Computed minimum optical phonon frequency and bulk modulus of crystals of three elements

The minimum optical phonon frequency and bulk modulus in the following table were computed in VASP with PBEsol, for 9 crystals of three elements.

\begin{tabular}{lrrr}
\hline
crystal & structure & min. optical phonon at Γ (cm⁻¹) & bulk modulus (GPa) \\
\hline
NbAlO4 & C2/c & 164 & 233 \\
Zn5SeS4 & R3m & 42 & 75 \\
Lu4Bi3P & Pm-3m & 23 & 70 \\
Mg2Sc6C & Fm-3m & 58 & 63 \\
AuSiAs & half-Heusler & 142 & 109 \\
Ba3GeTe4 & Pm-3m & -133 & 34 \\
CoAuSb4 & P2/m & 76 & 97 \\
CdHg4Te5 & I-4m2 & 20 & 41 \\
WMoSi4 & Cmmm & 176 & 227 \\
\hline
\end{tabular}

As a rule, a higher bulk modulus goes with a higher minimum optical phonon frequency in this table, with some exceptions. Compare NbAlO4 and WMoSi4: the bulk modulus is higher for NbAlO4 (233 GPa, against 227 GPa), but the minimum optical phonon frequency is lower (164 cm⁻¹, against 176 cm⁻¹). NbAlO4 has the highest bulk modulus in the table, 233 GPa, and Ba3GeTe4 the lowest, 34 GPa. You will see some negative values among the phonon frequencies. These are how imaginary frequencies are written here, and an imaginary frequency tells us the structure is not stable as given.